**Computed maximum zone-centre phonon frequency without LO shift, minimum optical phonon frequency and volume per atom of crystals of space group P4/mmm that contain tantalum**

The table below lists the maximum zone-centre phonon frequency without LO shift, minimum optical phonon frequency and volume per atom of 20 crystals of space group P4/mmm that contain tantalum. I calculated all values with MACE-MPA-0 in MACE 0.3.16.

| crystal | max. phonon at Γ, no LO shift (cm⁻¹) | min. optical phonon at Γ (cm⁻¹) | volume per atom (Å³) |
|---|---|---|---|
| Ta3Co2Cu | 206.92 | 62.48 | 14.5 |
| Cs2TaNbO6 | 663.75 | −340.47 | 14.4 |
| TiTaCo6 | 272.46 | 124.45 | 11.9 |
| TaW2Mo | 212.54 | 131.96 | 16.4 |
| Hf2TaNbC4 | 660.52 | 111.79 | 11.9 |
| TaWC2 | 433.50 | 13.85 | 10.8 |
| TaAlPt2 | 282.18 | 75.63 | 15.3 |
| Ti2TaAlW4 | 288.86 | 45.61 | 16.0 |
| K2ScTa2O8 | 837.09 | −293.99 | 15.7 |
| TaNbRu2 | 183.05 | 74.59 | 16.2 |
| Ta2NbCo9 | 249.04 | 91.81 | 12.2 |
| ScTaCd2O6 | 760.73 | −151.89 | 13.2 |
| TaInSn2O6 | 714.45 | −220.33 | 14.1 |
| NaCa2Ta3O10 | 919.33 | −113.36 | 14.5 |
| HfTa | 85.19 | 67.45 | 20.2 |
| TaInPb2O6 | 738.42 | −169.39 | 14.3 |
| Ba2CaTa3O9 | 638.96 | −109.98 | 13.7 |
| TaInGe2O6 | 772.93 | −292.40 | 13.8 |
| TaWGe2 | 225.45 | −134.92 | 17.1 |
| Sr2ScTaO6 | 785.88 | −87.78 | 13.7 |

As a tendency, the minimum optical phonon frequency falls as the maximum zone-centre phonon frequency without LO shift rises in this table. Hf2TaNbC4 and TaWGe2 go against this: with 660.52 cm⁻¹ against 225.45 cm⁻¹, Hf2TaNbC4 has the higher maximum zone-centre phonon frequency without LO shift, while its minimum optical phonon frequency (111.79 cm⁻¹) is higher than that of TaWGe2 (−134.92 cm⁻¹).

If I take the 9 crystals that contain oxygen, their minimum optical phonon frequencies average −197.73 cm⁻¹. For the rest of the table the average is 60.43 cm⁻¹. For TaInGe2O6 −292.40 cm⁻¹, TaInSn2O6 −220.33 cm⁻¹, TaInPb2O6 −169.39 cm⁻¹, where one element is replaced by the next heavier member of its group, the minimum optical phonon frequency goes up every time. Before reading the table, keep in mind that a negative frequency is my way of recording an imaginary one. If a structure shows an imaginary frequency, it is not stable in this form. I should add that such calculations leave open whether each of these crystals can be made. Some of them exist only on paper.